Calculated maximum atomic spin moments for crystals of space group P4/mmm that contain nickel

Calculations with PBEsol, run in Quantum ESPRESSO, gave the maximum atomic spin moments of 12 crystals of space group P4/mmm that contain nickel, which are listed in the table. Structural relaxation had been carried out earlier with PBE, and the relaxed structures were used as given. The mean atomic mass was derived from the formula of each crystal rather than calculated.

```json
[
  {"crystal": "Al2CoNi", "mean atomic mass (u)": 43, "max. spin moment of an atom (μB)": 0.46},
  {"crystal": "Ba2CrNiO6", "mean atomic mass (u)": 48, "max. spin moment of an atom (μB)": 0.83},
  {"crystal": "Ba2VNiO6", "mean atomic mass (u)": 48, "max. spin moment of an atom (μB)": 1.03},
  {"crystal": "CoNi9Pt2", "mean atomic mass (u)": 81, "max. spin moment of an atom (μB)": 1.91},
  {"crystal": "Sr2CoNiO5", "mean atomic mass (u)": 41, "max. spin moment of an atom (μB)": 2.30},
  {"crystal": "Ba2FeNiO6", "mean atomic mass (u)": 49, "max. spin moment of an atom (μB)": 2.68},
  {"crystal": "AlFeNi2", "mean atomic mass (u)": 50, "max. spin moment of an atom (μB)": 2.80},
  {"crystal": "Fe8Co7Ni", "mean atomic mass (u)": 57, "max. spin moment of an atom (μB)": 2.84},
  {"crystal": "MnFeNi6", "mean atomic mass (u)": 58, "max. spin moment of an atom (μB)": 3.23},
  {"crystal": "MnNi9Pt2", "mean atomic mass (u)": 81, "max. spin moment of an atom (μB)": 3.25},
  {"crystal": "FeNiPt2", "mean atomic mass (u)": 126, "max. spin moment of an atom (μB)": 3.25},
  {"crystal": "MgMnNi4Sn2", "mean atomic mass (u)": 69, "max. spin moment of an atom (μB)": 3.50}
]
```

The maximum atomic spin moment and the mean atomic mass mostly rose together: crystals with a larger maximum atomic spin moment generally showed a higher mean atomic mass. Fe8Co7Ni did not follow this tendency. Its maximum atomic spin moment was larger than that of CoNi9Pt2 (2.84 μB against 1.91 μB), yet its mean atomic mass was lower, at 57 u against 81 u.

Sr2CoNiO5 and Ba2CrNiO6 were a further exception: Sr2CoNiO5 had the larger maximum atomic spin moment of the two (2.30 μB against 0.83 μB), yet its mean atomic mass was lower than that of Ba2CrNiO6 (41 u against 48 u). Splitting the table gave a mean maximum atomic spin moment of 3.33 μB for the 3 crystals that contain manganese and of 2.01 μB for the rest.